**Sheets that contain zinc and their energy above the bulk and mean nearest-neighbour distance**

We consider 10 sheets that contain zinc. Their energy above the bulk and mean nearest-neighbour distance were calculated with Quantum ESPRESSO 7.5 at the PBE+D3(BJ) level and are listed below.

| crystal | form | energy above the bulk (J/m²) | mean nearest-neighbour distance (Å) |
|---|---|---|---|
| ZnAl2S4 | single layer | 0.8 | 2.2701 |
| ZnBi2Se4 | single layer | 0.4 | 2.7733 |
| ZnPbTe2 | 2 layers | 0.3 | 2.7642 |
| Zn2PBr | single layer | 0.3 | 2.3645 |
| ZnCdBr4 | 2 layers | 0.2 | 2.6698 |
| ZnCl2 | 4 layers | 0.2 | 2.4688 |
| MgZnCl4 | 4 layers | 0.2 | 2.4804 |
| ZnCd2Cl6 | 2 layers | 0.2 | 2.5515 |
| ZnCdBr2Cl2 | single layer | 0.2 | 2.5682 |
| ZnCd3Cl8 | single layer | 0.2 | 2.5757 |

In this table, the mean nearest-neighbour distance and the energy above the bulk show no clear relation. Of the crystals listed, ZnBi2Se4 has the largest mean nearest-neighbour distance, 2.7733 Å, and ZnAl2S4 the smallest, 2.2701 Å.